Crystals of space group Pm that contain iodine: lattice parameter b and lattice parameter a

Using UPET, the lattice parameter b and lattice parameter a were calculated at the PET-MAD-S 1.6+D3(BJ) level for 8 crystals of space group Pm that contain iodine, and the values are summarised in the following table. Mean atomic masses were computed from the chemical formulae and do not depend on the calculations.

```
crystal	mean atomic mass (u)	b (Å)	a (Å)
Bi4Se3SI4	134.4	4.217	8.712
CdGeI4	115.4	4.226	7.339
Mg2CdHgI8	114.7	4.370	8.719
Sb4TeSeS2I4	105.4	4.138	8.829
Sb4Se3SI4	105.3	4.127	8.717
Sb4SeS3I4	97.5	4.101	8.616
SbAsSeSI2	93.6	3.997	8.643
As4Se3SI4	89.7	3.902	8.531
```

In general, the mean atomic mass tends to be higher where the lattice parameter b is larger. The comparison of Mg2CdHgI8 with Bi4Se3SI4 runs counter to this trend. Although Mg2CdHgI8 has the larger lattice parameter b of the two (4.370 Å against 4.217 Å), its mean atomic mass is lower (114.7 u against 134.4 u). In the series As4Se3SI4 3.902 Å, Sb4Se3SI4 4.127 Å, Bi4Se3SI4 4.217 Å, in which a single element is replaced by the next one down its group, the lattice parameter b increases at each step.